# Results for carbon vacancies in crystals that contain carbon: defect formation energy and maximum shift of a host atom

Here we have 16 carbon vacancies in crystals that contain carbon. Their defect formation energy and maximum shift of a host atom were computed with SevenNet-0, using SevenNet.

\begin{tabular}{lrrrr}
\hline
crystal & crystal structure & defect & defect formation energy (eV) & max. shift of a host atom (Å) \\
\hline
BC2N & P222\_1 & C vacancy (next to 2 C and 2 N), −0.8\% biaxial strain in the (010) plane, cell of 63 atoms & 4.06 & 0.18 \\
SiC & wurtzite & C vacancy, +1.5\% biaxial strain in the (0001) plane, cell of 35 atoms & 3.21 & 0.09 \\
Si5SnC6 & R3 & C vacancy (site 3 of 4), cell of 23 atoms & 2.62 & 0.46 \\
Si7SnC8 & Cm & C vacancy (site 5 of 8), cell of 31 atoms & 2.61 & 0.34 \\
TaSiC2 & P6\_3mc & C vacancy (next to 1 Si and 3 Ta), cell of 31 atoms & 1.93 & 0.25 \\
Sc3C2F & P-3m1 & C vacancy, cell of 23 atoms & 1.66 & 0.28 \\
Si6GeC5 & Cm & C vacancy (site 1 of 5), cell of 23 atoms & 1.55 & 0.62 \\
Nb2AsC & P6\_3/mmc & C vacancy, cell of 31 atoms & 1.38 & 0.04 \\
VSiC2 & P3m1 & C vacancy (site 1 of 6), cell of 47 atoms & 1.30 & 0.07 \\
Nb2CS & P6\_3/mmc & C vacancy, cell of 31 atoms & 1.04 & 0.08 \\
Nb4C3N & Fmm2 & C vacancy (site 2 of 2), cell of 23 atoms & 0.83 & 0.06 \\
TaC & I4/mmm & C vacancy, −1.6\% biaxial strain in the (001) plane, cell of 31 atoms & 0.60 & 0.06 \\
W5Mo2C7 & Cm & C vacancy (site 6 of 7), cell of 41 atoms & 0.48 & 0.07 \\
Si3Ge2SnC2 & P3m1 & C vacancy (next to 3 Si and 1 Sn), cell of 31 atoms & -0.04 & 0.43 \\
SiSnC2 & P3m1 & C vacancy (site 1 of 6), cell of 35 atoms & -0.38 & 0.18 \\
VGaC2 & R3m & C vacancy (next to 3 Ga and 1 V), cell of 27 atoms & -1.27 & 0.35 \\
\hline
\end{tabular}

Knowing the maximum shift of a host atom of a crystal here tells you little about its defect formation energy.

All defects here are neutral. Their energies refer to atoms exchanged with the pure elements.